## Overview of the formation energy and band gap of crystals that contain barium

The following table contains calculated formation energy and band gap for 11 crystals that contain barium. The calculations were done with PBE in Quantum ESPRESSO.

```
crystal,structure,formation energy (eV/atom),band gap (eV)
BaVBi2,I4/mmm,-0.2593,0.000
Ba3Zn2As4,C2/m,-0.8686,0.000
Ba3CaN2O,P4/mmm,-0.8930,0.000
Ba4Sb2O,I4/mmm,-1.5388,0.670
Ba2NaReO6,Fm-3m,-2.3096,2.002
BaHf3O6,P4/mmm,-2.6718,0.000
BaSrHfNbO6,P4/nmm,-3.0392,0.000
BaSr3Sc2Nb2O12,P4mm,-3.0689,0.796
BaSr3Cl4F4,I4mm,-3.2643,5.756
BaSrZr2O6,Pmma,-3.2717,3.225
BaCaF4,R-3m,-3.8561,6.359
```

The formation energy and the band gap mostly move in opposite directions in this table: a higher formation energy usually goes with a smaller band gap. The tendency does not hold for Ba4Sb2O and BaSrHfNbO6. The formation energy of Ba4Sb2O is higher (-1.5388 eV/atom, against -3.0392 eV/atom for BaSrHfNbO6). Its band gap is larger (0.670 eV, against 0.000 eV). These calculations do not show whether all of these crystals can be made. Some of them exist only on paper.